# Results for crystals of space group Cmcm: density and mean nearest-neighbour distance

In this table you will find 7 crystals of space group Cmcm. I computed their density and mean nearest-neighbour distance with PET-OMat-S, running UPET 0.3.1. I have included the mean atomic mass, but it was not calculated in the same sense as the other columns. It comes from the formula alone.

| crystal | density (g/cm³) | mean atomic mass (u) | mean nearest-neighbour distance (Å) |
|---|---|---|---|
| YSi | 4.48 | 58.5 | 2.7294 |
| LaCoGe2 | 7.30 | 85.8 | 2.5700 |
| NaLiCrO4 | 2.66 | 20.8 | 1.8137 |
| VPO4 | 3.57 | 24.3 | 1.6167 |
| LiH2IO | 3.23 | 30.4 | 1.5399 |
| LiH2BrO | 2.70 | 21.0 | 1.4819 |
| LiH2ClO | 1.78 | 12.1 | 1.4400 |

Broadly, I see density and mean atomic mass rising and falling together here, in the sense that a higher density tends to come with a higher mean atomic mass. Not every pair fits. For VPO4 and LiH2IO the density is 3.57 g/cm³ and 3.23 g/cm³, the mean atomic mass 24.3 u and 30.4 u, so VPO4 has the lower mean atomic mass in spite of its higher density. I find LiH2IO less dense than VPO4 even though its atoms are heavier. This follows entirely from the volume per atom, which is 15.6 Å³ for LiH2IO and 11.3 Å³ for VPO4. I find the highest density for LaCoGe2, at 7.30 g/cm³, and the lowest for LiH2ClO, at 1.78 g/cm³.